## Results for crystals that contain sodium: maximum atomic spin moments

We look at 10 crystals that contain sodium in this table. The maximum atomic spin moments were calculated with PBEsol, using the unnamed code. The mean atomic mass is not a calculated result. It follows from the formula.

```
crystal    structure  mean atomic mass (u)  max. spin moment of an atom (μB)
NaCr2AgF8       Immm                    32                              2.32
NaNiO2          R-3m                    28                              0.74
NaFe4Sb12       Im-3                   100                              0.75
Na2MnCl4        Pbam                    35                              4.30
K5NaMnCl8       Immm                    37                              4.35
KNaMnF4         I4mm                    28                              4.02
Na2GaNiF7       Imma                    28                              1.64
NaCrSe2         R-3m                    58                              2.82
KNaFeF4         I4mm                    28                              3.24
KNaCr2F8        Immm                    27                              2.30
```

In this table, the mean atomic mass and the maximum atomic spin moment show no clear relation. Among the crystals that contain manganese, 3 in all, the mean maximum atomic spin moment is 4.22 μB. Among the others it is 1.97 μB. The largest maximum atomic spin moment belongs to K5NaMnCl8 (4.35 μB). The smallest maximum atomic spin moment belongs to NaNiO2 (0.74 μB).

These results say nothing about whether each crystal can be made. Some of them exist only on paper.